# Crystals that contain gallium, volume per atom, band gap and formation energy

I calculated the volume per atom, band gap and formation energy of 9 crystals that contain gallium with LDA in VASP, and the table below lists the results.

| crystal | structure | volume per atom (Å³) | band gap (eV) | formation energy (eV/atom) |
|---|---|---|---|---|
| Sc3GaO6 | R-3 | 10.813 | 4.1 | -3.494 |
| AlGa2Au3O6 | C2/m | 11.362 | 0.3 | -1.732 |
| YAl4GaN6 | P3m1 | 11.453 | 2.6 | -1.472 |
| GaS | I4/mcm | 19.248 | 0.0 | -0.548 |
| Ga3PN2 | Imm2 | 13.523 | 0.2 | -0.510 |
| GaHgS2 | P-6m2 | 23.763 | 0.0 | -0.250 |
| Al3Ga3Sb4As2 | C222 | 26.214 | 0.5 | -0.187 |
| AlGa2In3Sb6 | Pm | 30.846 | 0.0 | -0.090 |
| GaSi | CsCl type | 15.946 | 0.0 | 0.349 |

Of all entries, AlGa2In3Sb6 comes out with the largest volume per atom (30.846 Å³), while Sc3GaO6 has the smallest (10.813 Å³). As a rule, a higher formation energy goes with a larger volume per atom in this table. An exception I find is GaSi, whose formation energy (0.349 eV/atom) is higher than that of GaHgS2 (-0.250 eV/atom) while its volume per atom (15.946 Å³) is smaller than that of GaHgS2 (23.763 Å³).